The table lists the band gap and effective hole mass of 6 crystals of two elements, as calculated with rev-vdW-DF2 in VASP 6.6.1. Prior to the calculations, each crystal structure had been relaxed with r2SCAN.

```
crystal  structure  band gap (eV)  hole mass (mₑ)
PbCl2         Pnma          3.787            2.09
ZrO2        Pca2_1          3.859            1.92
HfO2        Pca2_1          4.379            1.91
TiO2          Pbcn          2.548            1.08
ZrSe2       Pca2_1          0.623            0.30
HfSe2       Pca2_1          0.774            0.26
```

The band gap broadly follows the effective hole mass: where the effective hole mass is larger, the band gap is mostly larger too. An exception is found in PbCl2 and HfO2: although the effective hole mass of PbCl2 is larger (2.09 mₑ against 1.91 mₑ), its band gap is smaller than that of HfO2 (3.787 eV against 4.379 eV). Averaged over the 3 crystals that contain oxygen, the band gap is 3.595 eV. For the remaining crystals the mean is 1.728 eV.